Notes on strontium-doped crystals: substitution energy, change in volume per atom and distance to the site's neighbours

Below you find the substitution energy, change in volume per atom and distance to the site's neighbours for 17 strontium-doped crystals. The numbers are calculated values. We used SevenNet-0 in SevenNet 0.13.0.

```
crystal    crystal structure                                                               defect  substitution energy (eV)  change in volume (%)  mean distance to neighbours (Å)
La3Y                P6_3/mmc                                           Sr-doped, cell of 24 atoms                     0.503                   2.1                             3.83
Ba5Si3                P4/ncc                                           Sr-doped, cell of 32 atoms                    −0.007                  −0.5                             3.73
K4HgP2                  R-3m                                           Sr-doped, cell of 28 atoms                    −0.786                  −2.1                             3.62
KMgP                  P4/nmm                                           Sr-doped, cell of 24 atoms                    −0.743                  −0.5                             3.57
Cs2SnCl6               Fm-3m                                           Sr-doped, cell of 36 atoms                    −1.605                  −0.7                             3.54
YMgAg                  P-62m                                           Sr-doped, cell of 27 atoms                     0.362                   1.8                             3.37
LiZnSb                  Pmmn  Sr-doped, +0.5% biaxial strain in the (100) plane, cell of 24 atoms                    −0.765                   3.5                             3.24
CaSi2                   R-3m                                           Sr-doped, cell of 24 atoms                     0.089                   1.2                             3.14
BaZr2PbO6               Pmm2                                           Sr-doped, cell of 40 atoms                     0.151                  −0.5                             2.98
BaSnO3      cubic perovskite                                           Sr-doped, cell of 40 atoms                     0.071                  −0.7                             2.92
KLiTa2O6                  R3                                           Sr-doped, cell of 40 atoms                    −2.164                  −0.6                             2.78
BaO2                  I4/mmm                                           Sr-doped, cell of 24 atoms                     0.163                  −1.9                             2.73
CaCuO2                P4/mmm                                           Sr-doped, cell of 32 atoms                     0.324                   1.7                             2.60
YTaO4                   P2/c                                           Sr-doped, cell of 24 atoms                     3.447                   5.3                             2.59
CaNiH3      cubic perovskite                                           Sr-doped, cell of 40 atoms                     0.529                   1.5                             2.56
Sc2Si2O7                C2/m                                           Sr-doped, cell of 33 atoms                     2.803                   3.8                             2.55
La2Ti2O7               Fd-3m                                           Sr-doped, cell of 44 atoms                     2.274                  −0.2                             2.32
```

Compare the change in volume per atom with the substitution energy. On the whole, a larger change in volume per atom comes with a higher substitution energy. Compare Sr-doped LiZnSb with Sr-doped BaO2. The change in volume per atom is 3.5 % for Sr-doped LiZnSb and −1.9 % for Sr-doped BaO2. By the tendency, you would expect the opposite of what we find: the substitution energy of Sr-doped LiZnSb is lower, −0.765 eV against 0.163 eV. Sr-doped YTaO4 has the highest substitution energy in the table, at 3.447 eV. Sr-doped KLiTa2O6 has the lowest substitution energy, at −2.164 eV. The defects are neutral. Their energies are for atoms exchanged with the pure elements.